**Table of outward shift of the neighbours and maximum shift of a host atom for point defects in crystals that contain sulfur**

This table gives calculated outward shift of the neighbours and maximum shift of a host atom for 9 point defects in crystals that contain sulfur. The method is rVV10, and the calculations were done in the unnamed code.

```
crystal,crystal structure,defect,mean outward shift of neighbours (Å),max. shift of a host atom (Å)
Hf2PtS6,P-3m1,"Hf-on-Pt antisite, cell of 36 atoms",0.15,0.157
TiNb2PtS8,P3m1,"Pt-on-S antisite (site 5 of 8), cell of 36 atoms",0.09,0.138
MoSnSe2S2,P3m1,"Se-on-Sn antisite (next to 6 Se), cell of 36 atoms",0.05,0.333
PdSeS,P2_1/c,"Pd vacancy (site 1 of 2), cell of 23 atoms",0.04,0.270
Ti2Sn3Se2S8,P3m1,"S vacancy (site 2 of 8), cell of 44 atoms",0.04,0.710
MoS2,P6_3/mmc,"Mo vacancy, cell of 23 atoms",0.00,0.042
WMoSe2S2,Pm,"S-on-Se antisite (site 4 of 4), cell of 24 atoms",-0.02,0.028
Mn2Ga2S5,P-3m1,"Ga vacancy, cell of 35 atoms",-0.15,0.252
TaWMo2S8,Pmm2,"Mo-on-S antisite (next to 2 Mo and 1 W), cell of 24 atoms",-0.17,0.266
```

Knowing the maximum shift of a host atom of a crystal here says little about its outward shift of the neighbours. The maximum shift of a host atom of the Pd vacancy in PdSeS is 0.270 Å, close to the 0.266 Å of the Mo-on-S antisite in TaWMo2S8. The outward shift of the neighbours, however, is 0.04 Å for the Pd vacancy in PdSeS and -0.17 Å for the Mo-on-S antisite in TaWMo2S8.